## Density of states near the Fermi level and substitution energy across platinum-doped crystals, as calculated

Using PBEsol as implemented in VASP 6.6.1, we computed the density of states near the Fermi level and substitution energy of 15 platinum-doped crystals, and the table shows them side by side.

```
crystal     crystal structure                                                               defect  DOS within 0.4 eV of the Fermi level (states/eV per atom)  substitution energy (eV)
Rh                        fcc                                           Pt-doped, cell of 27 atoms                                                        1.4                     -0.07
FeNi3                  I4/mmm                                           Pt-doped, cell of 32 atoms                                                        1.0                     -0.21
NbCo6Mo                 P-6m2                                           Pt-doped, cell of 24 atoms                                                        0.9                     -0.35
Ti2Ag                  I4/mmm                                           Pt-doped, cell of 27 atoms                                                        0.7                     -1.61
NiS2                     Pa-3                                           Pt-doped, cell of 24 atoms                                                        0.7                      0.49
Ni3C                     R-3c                                           Pt-doped, cell of 32 atoms                                                        0.6                      0.52
BaHfAl6Ni4             P6/mmm                                           Pt-doped, cell of 36 atoms                                                        0.6                     -1.07
MgNi                CsCl type                                           Pt-doped, cell of 32 atoms                                                        0.5                     -1.45
Pd2Si                  I4/mmm  Pt-doped, +1.5% biaxial strain in the (001) plane, cell of 24 atoms                                                        0.4                     -0.21
LaIn5Ir                P4/mmm                                           Pt-doped, cell of 28 atoms                                                        0.4                     -0.62
TaAlRu2                P4/mmm                                           Pt-doped, cell of 32 atoms                                                        0.4                      0.38
NiSi                    P2_13                                           Pt-doped, cell of 32 atoms                                                        0.4                      0.42
CoIrSi4                P4/mmm                                           Pt-doped, cell of 24 atoms                                                        0.3                     -0.08
Al6CoCu2Ag               P3m1                                           Pt-doped, cell of 30 atoms                                                        0.2                     -2.16
CoNi3Si8                 Pmmm                                           Pt-doped, cell of 24 atoms                                                        0.2                      0.07
```

No other crystal in the table reaches the substitution energy of Pt-doped Ni3C, 0.52 eV, and none falls below that of Pt-doped Al6CoCu2Ag, -2.16 eV. Set against each other, the substitution energies and densities of states near the Fermi level of these crystals scatter without a clear pattern. The defects are neutral, and their energies refer to atoms exchanged with the pure elements.